## Calculated density of states near the Fermi level, volume per atom and band gap of crystals that contain zinc

Below are 12 crystals that contain zinc. Their density of states near the Fermi level, volume per atom and band gap come from PBE calculations run in Quantum ESPRESSO.

```
crystal       structure  DOS within 0.2 eV of the Fermi level (states/eV per atom)  volume per atom (Å³)  band gap (eV)
Zn2CoMo          P4/mmm                                                        1.1                  13.6            0.0
ZnCo3N            Pm-3m                                                        0.9                  10.5            0.0
ZnRe          CsCl type                                                        0.9                  14.0            0.0
Ca2ZnPt            Amm2                                                        0.6                  24.7            0.0
ZnBi3N            Pm-3m                                                        0.5                  24.5            0.0
Ba2ZnOsO6         Fm-3m                                                        0.5                  13.7            0.0
ZnAuGe2          Pmn2_1                                                        0.4                  18.9            0.0
Zn3In2             R-3m                                                        0.3                  21.3            0.0
Zn3Pt3SnSb         Pmm2                                                        0.3                  17.4            0.0
Zn2CuAu         Heusler                                                        0.2                  14.6            0.0
Zn2Cu       cubic Laves                                                        0.2                  14.0            0.0
ZnCuO2           P4/mmm                                                        0.2                  10.4            0.0
```

- The largest volume per atom in the set belongs to Ca2ZnPt at 24.7 Å³, the smallest to ZnCuO2 at 10.4 Å³.
- Knowing the density of states near the Fermi level of a crystal in this set says little about its volume per atom.
- Averaged over the 3 crystals that contain copper, the volume per atom is 13.0 Å³. Over the rest it is 17.6 Å³.